Calculated lattice parameter a, density of states near the Fermi level and Fermi velocity of crystals of the CdI2 type

Below are the lattice parameter a, density of states near the Fermi level and Fermi velocity of 11 crystals of the CdI2 type. They were calculated, not measured. The method was r2SCAN, and the program was VASP.

```
crystal  a (Å)  DOS within 0.2 eV of the Fermi level (states/eV per atom)  mean Fermi velocity (×10⁵ m/s)
MnFe2    2.427                                                       1.60                             3.0
Nb2C     3.133                                                       0.33                             3.5
CoNi2    2.454                                                       1.01                             3.6
Ti2O     2.955                                                       0.32                             4.2
NiIr2    2.686                                                       1.19                             4.3
Ta2Nb    2.978                                                       1.18                             5.1
Nb2N     3.122                                                       0.40                             6.3
CaSi2    3.877                                                       0.15                             6.5
Ta2N     3.078                                                       0.39                             6.6
PtBi2    4.167                                                       0.58                             8.6
Sn2O     3.183                                                       0.36                            10.6
```

No crystal in the table exceeds the lattice parameter a of PtBi2, which is 4.167 Å. None falls below that of MnFe2, which is 2.427 Å. In most pairs of crystals, the one with the higher Fermi velocity also has the larger lattice parameter a. NiIr2 does not fit this pattern when set beside Nb2C. Its Fermi velocity is higher, 4.3 ×10⁵ m/s against 3.5 ×10⁵ m/s. Its lattice parameter a is smaller, 2.686 Å against 3.133 Å. CaSi2 and Ta2N have nearly the same Fermi velocity, 6.5 ×10⁵ m/s and 6.6 ×10⁵ m/s. Their lattice parameters a differ clearly, 3.877 Å against 3.078 Å.